The rows hold 12 crystals of space group Cmm2 that contain selenium. Their lattice parameter a and density are calculated values, obtained with PET-OMat-S in UPET 0.3.1. The mean atomic masses need no calculation. The formulas fix them.

```
crystal,a (Å),density (g/cm³),mean atomic mass (u)
Zn2Hg3Pb3Se8,8.9522,6.399,124
Cu2AuAsSe2S2,7.8844,5.925,78
TaCu3Se2S2,7.7917,5.560,74
Mg3Zn2Hg3Se8,8.5382,5.434,90
ZnCd3Te2Se2,8.8911,5.407,102
FeCu3Se2S2,7.5375,4.730,59
Zn3CdSe2S2,8.0573,4.727,66
ZrSnSe2S2,8.8415,4.650,72
ZnIn2Se2S2,8.0308,4.622,74
VCu3Se2S2,7.6302,4.597,58
Mg3Zn3Cd2Se8,8.4050,4.434,70
Li3TaTe2Se2,8.8125,3.768,77
```

Mean atomic mass and lattice parameter a go together, as a rule. A higher mean atomic mass mostly comes with a larger lattice parameter a. Cu2AuAsSe2S2 breaks the tendency. With 78 u, its mean atomic mass is higher than the 72 u of ZrSnSe2S2. Its lattice parameter a of 7.8844 Å is smaller than the 8.8415 Å of ZrSnSe2S2. TaCu3Se2S2 and Zn3CdSe2S2 likewise go against the tendency. With 74 u, TaCu3Se2S2 has the higher mean atomic mass of the two. Zn3CdSe2S2 has 66 u. Yet the lattice parameter a of TaCu3Se2S2, 7.7917 Å, is smaller than that of Zn3CdSe2S2, 8.0573 Å. Of the crystals, 4 contain copper. Their mean lattice parameter a is 7.7110 Å, against 8.5661 Å for the others. The largest lattice parameter a belongs to Zn2Hg3Pb3Se8 (8.9522 Å), and the smallest lattice parameter a to FeCu3Se2S2 (7.5375 Å).